Values for ionisation energy, electron affinity and minimum direct gap of 8 films that contain hafnium come from HSE06@PBE calculations run in GPAW 26.7.0. Geometries come from an earlier relaxation with PBE.

```json
[
  {"crystal": "SrHfCO(11-20)", "crystal structure": "R3m", "film": "5.2 Å", "ionisation energy (eV)": 3.2, "electron affinity (eV)": 2.254, "minimum direct gap (eV)": 1.10},
  {"crystal": "HfGeTe4(110)", "crystal structure": "Cmc2_1", "film": "11.5 Å", "ionisation energy (eV)": 5.1, "electron affinity (eV)": 4.102, "minimum direct gap (eV)": 1.07},
  {"crystal": "Hf2S3O(001)", "crystal structure": "P2_1", "film": "19.7 Å", "ionisation energy (eV)": 5.7, "electron affinity (eV)": 3.330, "minimum direct gap (eV)": 2.70},
  {"crystal": "Sr2ZrHfO6(001)", "crystal structure": "P2_1/c", "film": "8.8 Å", "ionisation energy (eV)": 7.0, "electron affinity (eV)": 1.864, "minimum direct gap (eV)": 5.10},
  {"crystal": "ZrHfO4(001)", "crystal structure": "P2_1/c", "film": "10.8 Å", "ionisation energy (eV)": 7.7, "electron affinity (eV)": 2.419, "minimum direct gap (eV)": 5.31},
  {"crystal": "HfSnO4(100)", "crystal structure": "P-42_1m", "film": "4.8 Å", "ionisation energy (eV)": 9.0, "electron affinity (eV)": 5.151, "minimum direct gap (eV)": 3.89},
  {"crystal": "HfGeO4(100)", "crystal structure": "Cmmm", "film": "13.2 Å", "ionisation energy (eV)": 9.2, "electron affinity (eV)": 6.448, "minimum direct gap (eV)": 2.70},
  {"crystal": "Li2HfF6(11-20)", "crystal structure": "P-31m", "film": "5.0 Å", "ionisation energy (eV)": 10.3, "electron affinity (eV)": 1.137, "minimum direct gap (eV)": 9.21}
]
```

- A larger minimum direct gap usually goes with a higher ionisation energy.
- One exception is Sr2ZrHfO6(001). Its minimum direct gap is larger than that of HfGeO4(100) (5.10 eV vs 2.70 eV), but its ionisation energy is lower (7.0 eV vs 9.2 eV).
- Li2HfF6(11-20) has the largest minimum direct gap (9.21 eV), HfGeTe4(110) the smallest (1.07 eV).